For 12 point defects in crystals that contain zinc I have put together the outward shift of the neighbours and defect formation energy below. None of these numbers are measured. They come from SevenNet-0+D3(BJ) calculations run in SevenNet 0.13.0.

| crystal | crystal structure | defect | mean outward shift of neighbours (Å) | defect formation energy (eV) |
|---|---|---|---|---|
| Sc3Zn2InO8 | Cm | Zn vacancy (site 1 of 2), cell of 27 atoms | 0.233 | 5.77 |
| ZnSiO3 | Imm2 | Zn-on-Si antisite (site 2 of 2), cell of 30 atoms | 0.203 | 7.42 |
| Zn3CdO4 | P3m1 | Zn vacancy (site 1 of 3), cell of 31 atoms | 0.184 | 5.75 |
| Mg3Zn2O5 | C2/m | Zn vacancy, cell of 29 atoms | 0.117 | 4.50 |
| MgZnSn2O6 | R3 | Zn vacancy, cell of 39 atoms | 0.107 | 5.32 |
| Zn3P2S8 | P-4n2 | S vacancy (3-fold site), cell of 25 atoms | 0.059 | 1.84 |
| ZnSe | zinc blende | Zn-on-Se antisite, cell of 32 atoms | 0.006 | 1.88 |
| ZnAl2S4 | spinel | Al vacancy, cell of 27 atoms | -0.015 | 5.60 |
| ZnCdO2 | R3m | O vacancy (next to 3 Cd and 1 Zn), cell of 27 atoms | -0.182 | 2.51 |
| MgZnSeS | P3m1 | Se vacancy (site 4 of 4), cell of 47 atoms | -0.208 | 3.84 |
| SrZnSbF | P4/nmm | Sb vacancy, cell of 31 atoms | -0.362 | 1.32 |
| ZnH2O2 | – | O vacancy, sheet, cell of 34 atoms | -1.202 | 3.59 |

As a rough guide, the crystals whose defect formation energy is higher are mostly also the ones whose outward shift of the neighbours is larger. Compare the Se vacancy in MgZnSeS with the S vacancy in Zn3P2S8: the defect formation energy is 3.84 eV for the Se vacancy in MgZnSeS and 1.84 eV for the S vacancy in Zn3P2S8, so the Se vacancy in MgZnSeS has the higher defect formation energy. Even so, its outward shift of the neighbours of -0.208 Å is smaller than the 0.059 Å of the S vacancy in Zn3P2S8. The outward shift of the neighbours is largest for the Zn vacancy in Sc3Zn2InO8 (0.233 Å) and smallest for the O vacancy in ZnH2O2 (-1.202 Å). We treat the defects as neutral, and the energies assume atoms are exchanged with the pure elements.